## Exercise: density, lattice parameter a and formation energy for a set of crystals of space group P4/nmm that contain oxygen

We calculated the density, lattice parameter a and formation energy for 12 crystals of space group P4/nmm that contain oxygen with rev-vdW-DF2 in VASP 6.6.1. The results are given in the table. Unlike the other columns, the mean atomic mass was not calculated but taken from the chemical formula.

<table>
<tr><th>crystal</th><th>density (g/cm³)</th><th>a (Å)</th><th>formation energy (eV/atom)</th><th>mean atomic mass (u)</th></tr>
<tr><td>CuGeO2</td><td>5.201</td><td>3.74</td><td>-0.878</td><td>42.04</td></tr>
<tr><td>ZnGe2O3</td><td>4.829</td><td>3.76</td><td>-1.174</td><td>43.11</td></tr>
<tr><td>Ca2FeClO3</td><td>3.685</td><td>3.80</td><td>-2.453</td><td>31.35</td></tr>
<tr><td>GePbO2</td><td>7.346</td><td>3.80</td><td>-1.180</td><td>77.96</td></tr>
<tr><td>CuO</td><td>5.588</td><td>3.84</td><td>-0.546</td><td>39.77</td></tr>
<tr><td>SnO</td><td>6.244</td><td>3.85</td><td>-1.452</td><td>67.35</td></tr>
<tr><td>CuPbO2</td><td>7.896</td><td>3.86</td><td>-0.870</td><td>75.69</td></tr>
<tr><td>FeCuTeO</td><td>6.080</td><td>3.88</td><td>-0.416</td><td>65.75</td></tr>
<tr><td>SnPbO2</td><td>7.694</td><td>3.93</td><td>-1.339</td><td>89.48</td></tr>
<tr><td>ZnO</td><td>4.902</td><td>3.98</td><td>-1.153</td><td>40.69</td></tr>
<tr><td>CdSn2O3</td><td>5.763</td><td>4.01</td><td>-1.175</td><td>66.30</td></tr>
<tr><td>CdPbO2</td><td>8.431</td><td>4.15</td><td>-1.070</td><td>87.90</td></tr>
</table>

- Reading down the column, we found the highest density for CdPbO2 (8.431 g/cm³) and the lowest density for Ca2FeClO3 (3.685 g/cm³).
- When the crystals were compared by mean atomic mass and by density, a higher mean atomic mass was mostly matched by a higher density.
- One exception was ZnGe2O3. Its mean atomic mass of 43.11 u was higher than the 39.77 u of CuO, but its density of 4.829 g/cm³ was lower than the 5.588 g/cm³ of CuO.
- Despite having the heavier atoms, ZnGe2O3 was the less dense crystal. Its volume per atom was 14.8 Å³, while that of CuO was 11.8 Å³. Density is the mean atomic mass divided by the volume per atom, and here the volume ratio exceeded the mass ratio.
- Averaged over the 4 crystals that contain lead, the density was 7.842 g/cm³. The remaining crystals averaged 5.287 g/cm³.